# Calculated effective hole mass, volume per atom and formation energy of crystals of space group R-3m

For 6 crystals of space group R-3m, the effective hole mass, volume per atom and formation energy were calculated with PBEsol using VASP 6.6.1, and the values are given below.

```
crystal     hole mass (mₑ)  volume per atom (Å³)  formation energy (eV/atom)
BaBeTe2                0.2                29.279                     −0.5946
BaPb3Se2S2             0.3                28.683                     −0.8894
K4TaAlCl12             2.0                26.937                     −1.7339
ZrHf5N8                0.6                13.027                     −1.7657
Sc3In2N5               0.4                11.739                     −1.1817
ZrSiO4                 0.9                 9.365                     −2.5678
```

The volume per atom ranges from 9.365 Å³ for ZrSiO4 to 29.279 Å³ for BaBeTe2. Where the formation energy is higher, the volume per atom is mostly larger too. One exception is given by Sc3In2N5, whose formation energy (−1.1817 eV/atom) is higher than that of K4TaAlCl12 (−1.7339 eV/atom) while its volume per atom (11.739 Å³) is smaller than that of K4TaAlCl12 (26.937 Å³).